### Calculated formation energy, entropy at 298 K, lattice parameter a and heat capacity at 300 K of crystals of the Cu3Au type that contain iridium

This table covers 11 crystals of the Cu3Au type that contain iridium. The columns give formation energy, entropy at 298 K, lattice parameter a and heat capacity at 300 K, calculated with PET-OMAD-S in UPET.

| crystal | formation energy (eV/atom) | entropy at 298 K (J/(K·mol of atoms)) | a (Å) | isobaric heat capacity at 300 K (J/(K·mol of atoms)) |
|---|---|---|---|---|
| Rh3Ir | -0.008 | 31.01 | 3.79 | 23.87 |
| RhIr3 | -0.008 | 33.26 | 3.82 | 24.14 |
| Cu3Ir | 0.125 | 33.81 | 3.64 | 24.21 |
| NbIr3 | -0.605 | 33.84 | 3.88 | 24.06 |
| Pd3Ir | 0.133 | 34.33 | 3.85 | 24.31 |
| TaIr3 | -0.691 | 34.50 | 3.88 | 24.17 |
| ZrIr3 | -0.737 | 34.90 | 3.93 | 24.16 |
| PtIr3 | 0.075 | 35.52 | 3.85 | 24.41 |
| PdIr3 | 0.164 | 35.77 | 3.84 | 24.57 |
| CuIr3 | 0.198 | 37.82 | 3.79 | 24.53 |
| Pt3Ir | 0.063 | 38.38 | 3.89 | 24.40 |

The entropy at 298 K is highest for Pt3Ir (38.38 J/(K·mol of atoms)) and lowest for Rh3Ir (31.01 J/(K·mol of atoms)). A higher entropy at 298 K mostly goes with a higher heat capacity at 300 K. ZrIr3 does not follow this. Its entropy at 298 K is higher than that of Cu3Ir, 34.90 J/(K·mol of atoms) against 33.81 J/(K·mol of atoms). Yet its heat capacity at 300 K is lower: 24.16 J/(K·mol of atoms) against 24.21 J/(K·mol of atoms).